**Net spin moments per atom of crystals of three elements**

The table lists the net spin moments per atom of 10 crystals of three elements, calculated with PW91 in GPAW 26.7.0. Geometries were taken from a prior relaxation with PBE. The mean atomic mass follows from the formula alone and was not calculated.

| crystal | structure | mean atomic mass (u) | net moment per atom (μB) |
|---|---|---|---|
| Co3HgC | Pm-3m | 77.88 | 0.3 |
| InCo4Ge | P-6m2 | 70.53 | 0.6 |
| MnCdSe2 | R3m | 81.32 | 1.2 |
| KNiF3 | cubic perovskite | 30.96 | 0.0 |
| MnIr3N | Pm-3m | 129.12 | 0.9 |
| VWO4 | I-4m2 | 49.80 | 0.4 |
| MnBO3 | R-3c | 22.75 | 0.8 |
| FeNiO2 | P4/mmm | 36.63 | 1.5 |
| V3GaO6 | R3 | 31.85 | 0.2 |
| CeIn5Rh | P4/mmm | 116.73 | 0.1 |

With 1.5 μB, FeNiO2 shows the largest net spin moment per atom of the crystals listed, whereas KNiF3 shows the smallest net spin moment per atom, 0.0 μB. The table reveals no consistent connection between mean atomic mass and net spin moment per atom. A mean net spin moment per atom of 1.0 μB is found for the 3 crystals that contain manganese, against 0.4 μB for the rest.